The table below lists the density of states near the Fermi level and work function of 11 films that contain tantalum. All values were calculated with AM05 in SIESTA. Lattice and atomic positions were taken from an earlier relaxation carried out with PBEsol.

```
crystal           crystal structure                     film  DOS within 0.2 eV of the Fermi level (states/eV per atom)  work function (eV)
Ta2WMo2(100)                   C2/m                    6.5 Å                                                        1.2               3.557
Zr3Hf2Ta5N5(100)                  –   8 Å, Hf at the surface                                                        0.8               3.470
TaGe2(0001)                  P6_222                   11.2 Å                                                        0.7               4.213
Ta3W2C5(11-20)                    –    8 Å, W at the surface                                                        0.6               4.109
TiTaSi3Ge(100)                   C2                    8.4 Å                                                        0.6               4.173
Ta2AsP(11-20)                 P-6m2                    5.0 Å                                                        0.5               4.312
TiTaSi4(110)                   F222                    8.3 Å                                                        0.5               3.982
Ta2WSi6(001)                   C222                   19.6 Å                                                        0.5               3.897
TaWMoSi6(001)                     –  10 Å, Ta at the surface                                                        0.4               4.589
TaN(10-10)                NiAs type                    7.7 Å                                                        0.4               3.394
HfTaCrN3(010)                  Imm2                    8.7 Å                                                        0.3               2.773
```

Between the density of states near the Fermi level and the work function, no consistent trend can be seen here. In the density of states near the Fermi level column, the top value is found for Ta2WMo2(100) and the bottom value for HfTaCrN3(010), 1.2 states/eV per atom and 0.3 states/eV per atom respectively.